For 10 point defects in crystals that contain zinc, we calculated the maximum gap near the Fermi level and distance to the site's neighbours with r2SCAN in the unnamed plane-wave code, and the results are listed in the table.

<table>
<tr><th>crystal</th><th>crystal structure</th><th>defect</th><th>max. gap near the Fermi level (eV)</th><th>mean distance to neighbours (Å)</th></tr>
<tr><td>Mg2ZnO3</td><td>P-3m1</td><td>F-doped, cell of 24 atoms</td><td>3.07</td><td>2.24</td></tr>
<tr><td>Mg3Zn2O5</td><td>I4/mmm</td><td>10% In</td><td>2.48</td><td>2.19</td></tr>
<tr><td>ZnSnO3</td><td>R-3</td><td>Nb-doped, cell of 40 atoms</td><td>2.31</td><td>2.02</td></tr>
<tr><td>ZnS</td><td>zinc blende</td><td>6.25% Au</td><td>2.20</td><td>2.46</td></tr>
<tr><td>InGaZnO4</td><td>R3m</td><td>Al-doped, cell of 49 atoms</td><td>1.90</td><td>1.81</td></tr>
<tr><td>ZnCdSeS</td><td>Pmm2</td><td>P-doped, cell of 32 atoms</td><td>1.46</td><td>2.40</td></tr>
<tr><td>ZnGa2O4</td><td>spinel</td><td>Ge-doped, cell of 28 atoms</td><td>1.45</td><td>2.10</td></tr>
<tr><td>ZnCd3SeS3</td><td>Ima2</td><td>Al-doped, cell of 32 atoms</td><td>1.42</td><td>2.33</td></tr>
<tr><td>MgZn3Cd2O6</td><td>C2</td><td>25% Sb</td><td>1.18</td><td>2.13</td></tr>
<tr><td>Zn2CdHgSe2S2</td><td>Pm</td><td>Li-doped, cell of 32 atoms</td><td>1.18</td><td>2.44</td></tr>
</table>

In this table there is no clear relation between distance to the site's neighbours and maximum gap near the Fermi level. ZnS with 6.25% Au and Li-doped Zn2CdHgSe2S2 have nearly the same distance to the site's neighbours, 2.46 Å and 2.44 Å, but clearly different maximum gaps near the Fermi level: 2.20 eV and 1.18 eV. It helps to group the crystals. Those that contain cadmium, 4 in all, have a mean maximum gap near the Fermi level of 1.31 eV, while the others come to 2.23 eV.